Listed below are 16 crystals of three elements with their maximum lasting d-shell moment, Sommerfeld coefficient and quasiparticle mass enhancement, calculated in w2dynamics at the PBEsol+DMFT level. Structural relaxation was done in advance, with r2SCAN. The calculations assume a paramagnet at 600 K.

```
crystal	structure	max. lasting moment of a d shell (μB)	Sommerfeld coefficient γ (mJ/(K²·mol of atoms))	mass enhancement
Al2Ni5Pt	I4/mmm	0.2	4.791	1.671
AlCo5Si4	P4/mmm	0.3	3.894	1.488
V2GeC	C2/m	0.2	2.580	1.231
HfTiGe	P4/nmm	0.2	1.953	1.159
Ta2Al3Rh	P6_3/mmc	0.1	1.715	1.026
HfVNi4	Pmmn	0.2	1.624	1.316
HfNbSi	Ima2	0.1	1.549	1.061
Nb2Al3Ir	P6_3/mmc	0.1	1.386	1.079
CoAuSn4	P4/mmm	0.2	1.281	1.200
Ir3Ru3W2	P-6m2	0.1	1.125	1.079
NiTeSe	P3m1	0.1	1.118	1.154
NbSiC2	P6_3mc	0.1	1.107	1.069
HfTi3N4	Pmmm	0.1	1.057	1.185
Ti3CN2	Immm	0.1	0.974	1.136
TiNbC2	R-3m	0.1	0.804	1.058
Ni3PtSi8	Pm-3m	0.0	0.498	1.044
```

Al2Ni5Pt shows the largest Sommerfeld coefficient in the table, 4.791 mJ/(K²·mol of atoms). The smallest Sommerfeld coefficient, 0.498 mJ/(K²·mol of atoms), belongs to Ni3PtSi8. The Sommerfeld coefficient and the maximum lasting d-shell moment tend to rise together: where the Sommerfeld coefficient is larger, the maximum lasting d-shell moment is mostly larger as well. Ta2Al3Rh and CoAuSn4 depart from this tendency. The Sommerfeld coefficient of Ta2Al3Rh is larger (1.715 mJ/(K²·mol of atoms) against 1.281 mJ/(K²·mol of atoms)), but its maximum lasting d-shell moment is smaller (0.1 μB against 0.2 μB).